The table below lists the maximum zone-centre phonon frequency without LO shift and elastic constant C11 of 13 crystals that contain sulfur. All values were calculated with PET-MAD-S 1.6 in UPET.

| crystal | max. phonon at Γ, no LO shift (cm⁻¹) | C11 (GPa) |
|---|---|---|
| Sn5Te4S (I4/mmm) | 151 | 67.82 |
| Cs4SeS4 (P-43m) | 275 | 27.84 |
| Zn2Hg4Te3S3 (P3m1) | 303 | 65.54 |
| Zn5CdTe5S (P3m1) | 303 | 76.82 |
| BaAlS2F (P4/mmm) | 306 | 145.29 |
| ZnHg4S5 (R3m) | 317 | 77.73 |
| LiSbS2 (R3m) | 356 | 48.95 |
| ScZn2CuS4 (I-42m) | 363 | 89.76 |
| TiTl2As2S6 (P-3) | 376 | 82.00 |
| TiAg4S4 (I-42m) | 407 | 80.73 |
| WTeS6 (P4/mmm) | 410 | 181.12 |
| Hf2SeSCl4 (P4/mmm) | 489 | 120.38 |
| La2SnS2N2 (P-6m2) | 508 | 156.53 |

The maximum zone-centre phonon frequency without LO shift ranges from 151 cm⁻¹ for Sn5Te4S to 508 cm⁻¹ for La2SnS2N2. A higher maximum zone-centre phonon frequency without LO shift is, for the most part, accompanied by a higher elastic constant C11. A counterexample is provided by TiAg4S4 and BaAlS2F. With a maximum zone-centre phonon frequency without LO shift of 407 cm⁻¹, TiAg4S4 exceeds the 306 cm⁻¹ of BaAlS2F in this respect, yet its elastic constant C11 is lower: 80.73 GPa, as opposed to 145.29 GPa for BaAlS2F. A further exception is found for LiSbS2 and Zn5CdTe5S: LiSbS2 has the higher maximum zone-centre phonon frequency without LO shift of the two (356 cm⁻¹ against 303 cm⁻¹), yet its elastic constant C11 of 48.95 GPa is lower than that of Zn5CdTe5S (76.82 GPa). It should be recognized that such calculations cannot determine whether every crystal listed can actually be prepared. Several are known only from theory.